# Lattice parameter c, volume per atom, band gap and effective electron mass of crystals of space group R-3c that contain oxygen

This table gives calculated values of lattice parameter c, volume per atom, band gap and effective electron mass for 6 crystals of space group R-3c that contain oxygen. The calculations were done with LDA in Quantum ESPRESSO.

```
crystal    c (Å)  volume per atom (Å³)  band gap (eV)  electron mass (mₑ)
Ba3NaBiO6  11.96                  16.5           2.06                0.53
LaAlO3     12.95                  10.6           3.91                0.70
AlBO3      13.58                   7.7           5.77                0.96
MgCO3      14.60                   8.9           5.02                1.18
ScBO3      14.99                   9.7           4.29                1.34
InBO3      15.18                  10.1           3.15                0.47
```

As a rule, crystals with a larger volume per atom have a smaller band gap, though there are exceptions. Compared with InBO3, LaAlO3 has the larger volume per atom (10.6 Å³ against 10.1 Å³), yet its band gap of 3.91 eV is larger than the 3.15 eV of InBO3. The volume per atom ranges from 7.7 Å³ for AlBO3 up to 16.5 Å³ for Ba3NaBiO6.